**Table of volume per atom and density for crystals of space group P6_3/mmc**

Calculated volume per atom and density are given here for 10 crystals of space group P6_3/mmc. The method is CHGNet 0.3.0, and the program is the chgnet package. No calculation enters the mean atomic mass. It is fixed by the composition.

```
crystal,volume per atom (Å³),mean atomic mass (u),density (g/cm³)
Mn3Ir,11.82,89.26,12.540
Fe2Mo,12.12,69.21,9.481
Fe3Mo,11.76,65.87,9.301
Ta4MnS8,19.00,79.63,6.961
V2GaN,11.75,46.40,6.561
LiNbO2,9.96,32.96,5.494
BaIn2As2,31.86,103.36,5.387
SrIn2As2,30.01,93.42,5.169
CaIn2As2,27.88,83.91,4.998
MgZn,18.28,44.84,4.074
```

A higher mean atomic mass mostly goes with a larger volume per atom. This is a tendency, not a strict rule. One exception is Mn3Ir. Its mean atomic mass of 89.26 u exceeds the 79.63 u of Ta4MnS8. Its volume per atom, 11.82 Å³, is nevertheless smaller than the 19.00 Å³ of Ta4MnS8.

Fe3Mo and MgZn form another exception. Fe3Mo has the higher mean atomic mass of the two, at 65.87 u against 44.84 u. Its volume per atom, however, is smaller than that of MgZn, at 11.76 Å³ against 18.28 Å³. The volume per atom is largest for BaIn2As2 (31.86 Å³). It is smallest for LiNbO2 (9.96 Å³). Averaged over the 3 crystals that contain indium, the volume per atom is 29.92 Å³. Averaged over the others, it is 13.53 Å³. In the series CaIn2As2 27.88 Å³, SrIn2As2 30.01 Å³, BaIn2As2 31.86 Å³, one element moves down a group. The volume per atom grows with every step.